Table of Fermi velocity, density and volume per atom for crystals of space group Cmcm

The data set covers 9 crystals of space group Cmcm. For each of them the Fermi velocity, density and volume per atom were calculated in VASP with r2SCAN, and the results are listed in the table.

| crystal | mean Fermi velocity (×10⁵ m/s) | density (g/cm³) | volume per atom (Å³) |
|---|---|---|---|
| LaAu | 4.8 | 10.1 | 27.682 |
| AlSb | 7.6 | 4.9 | 24.950 |
| CaSi | 3.6 | 2.4 | 23.768 |
| HfPd | 3.5 | 12.9 | 18.373 |
| ScSi | 4.6 | 3.3 | 18.130 |
| Ga | 13.8 | 6.4 | 18.072 |
| Pt | 4.5 | 20.9 | 15.480 |
| Cu | 10.6 | 8.8 | 12.050 |
| FeB | 3.9 | 6.9 | 8.073 |

Of all entries, LaAu has the largest volume per atom, at 27.682 Å³, while FeB has the smallest volume per atom, at 8.073 Å³. The densities do not follow the volumes per atom in any clear way across this set. The density of a crystal follows from two quantities, the mean atomic mass and the volume per atom, as their quotient. When mass is given in u and volume in Å³, a factor of 1.6605 converts the result to g/cm³. HfPd and ScSi have nearly the same volume per atom, 18.373 Å³ and 18.130 Å³, but clearly different densities, 12.9 g/cm³ and 3.3 g/cm³.